Computed maximum atomic spin moment and formation energy for crystals of space group P2_1/c that contain oxygen

The table below gives calculated values of the maximum atomic spin moment and formation energy for 9 crystals of space group P2_1/c that contain oxygen. All calculations used PBE+U as implemented in VASP.

```
crystal,max. spin moment of an atom (μB),formation energy (eV/atom)
Sr2GdBiO6,6.8,-2.823
Mg2FeAs2O8,3.8,-2.212
Cr2Co2Bi2O9,2.7,-1.659
Na3MnO3,3.7,-1.776
Eu2Bi2O5,6.7,-2.319
Eu2BBrO3,6.7,-3.072
V2FeP2O10,3.7,-2.521
VNi2As2O8,2.7,-1.683
Cs3CoO3,2.9,-1.470
```

The formation energy ranges from -3.072 eV/atom for Eu2BBrO3 to -1.470 eV/atom for Cs3CoO3. With few exceptions, the maximum atomic spin moment is smaller where the formation energy is higher. Exceptions do occur. Mg2FeAs2O8 has a higher formation energy than V2FeP2O10 (-2.212 eV/atom against -2.521 eV/atom), yet its maximum atomic spin moment is larger (3.8 μB against 3.7 μB).

Whether each of these crystals can actually be made is not established by such calculations. Some are known only on paper.